# The band gap and electron affinity of films that contain sodium

Using LDA in SIESTA 5.4.2, we obtain the band gap and electron affinity of 15 films that contain sodium. The table below lists the results. A relaxation with PBEsol provides the crystal structures used here.

| crystal | crystal structure | film | band gap (eV) | electron affinity (eV) |
|---|---|---|---|---|
| NaBH4(001) | P4_2/nmc | 11.6 Å | 5.90 | 0.95 |
| K4NaCl5(010) | Immm | 12.3 Å | 4.98 | 1.26 |
| Na2SO4(010) | Fddd | 12.2 Å | 4.31 | 2.20 |
| NaSi2N3(110) | Cmc2_1 | 9.5 Å | 3.27 | 1.32 |
| NaPN2(110) | I-42d | 8.8 Å | 2.85 | 2.53 |
| Na2PS3(110) | C2/m | 11.1 Å | 2.75 | 2.08 |
| NaLi2H3(10-10) | P-3m1 | 13.1 Å | 2.66 | 1.39 |
| NaAgBrCl(11-20) | R3m | 6.1 Å | 2.57 | 2.83 |
| NaNbO3(11-20) | R3c | 11.0 Å | 2.43 | 4.24 |
| NaLi5P2(11-20) | P3m1 | 10.8 Å | 1.13 | 2.12 |
| CsNa3O2(100) | C2/m | 6.7 Å | 1.11 | 1.15 |
| Na3LiS4(11-20) | P-6m2 | 6.5 Å | 1.08 | 3.11 |
| Na2CdSnTe4(100) | I-42m | 8.2 Å | 0.99 | 4.62 |
| NaLiS2(010) | C2/m | 11.4 Å | 0.95 | 3.76 |
| NaLiSb2Se4(010) | Cm | 5.7 Å | 0.55 | 4.55 |

The band gap ranges from 0.55 eV for NaLiSb2Se4(010) to 5.90 eV for NaBH4(001). Where the electron affinity is larger, the band gap is mostly smaller.

Compared with CsNa3O2(100), Na2SO4(010) has a larger electron affinity, 2.20 eV against 1.15 eV, but a band gap that is larger, 4.31 eV against 1.11 eV. The 5 crystals that contain lithium have a mean band gap of 1.27 eV, the others a mean of 3.12 eV.